### Results for crystals of space group Cm that contain oxygen: band gap and effective electron mass

Below you find the band gap and effective electron mass for 6 crystals of space group Cm that contain oxygen. The numbers are calculated values. We used LAK in VASP. The structures used here come from an earlier relaxation with PBEsol. Mean atomic mass comes straight from the chemical formula, not from the calculations.

| crystal | mean atomic mass (u) | band gap (eV) | electron mass (mₑ) |
|---|---|---|---|
| LaAs3O8 | 40.97 | 2.70 | 1.36 |
| WMo2TeO12 | 43.46 | 1.44 | 0.59 |
| YAs3O8 | 36.81 | 1.82 | 1.40 |
| In4Si2GeSnO14 | 42.31 | 3.06 | 0.32 |
| AlGaO3 | 28.94 | 4.27 | 0.34 |
| Sc2TiSiO7 | 25.26 | 4.78 | 3.21 |

- The band gap spans a range from 1.44 eV for WMo2TeO12 to 4.78 eV for Sc2TiSiO7.
- Compare the band gap with the mean atomic mass. On the whole, a larger band gap comes with a lower mean atomic mass.
- Take In4Si2GeSnO14 and YAs3O8. The band gap of In4Si2GeSnO14 is larger, 3.06 eV against 1.82 eV. But its mean atomic mass is higher, 42.31 u against 36.81 u.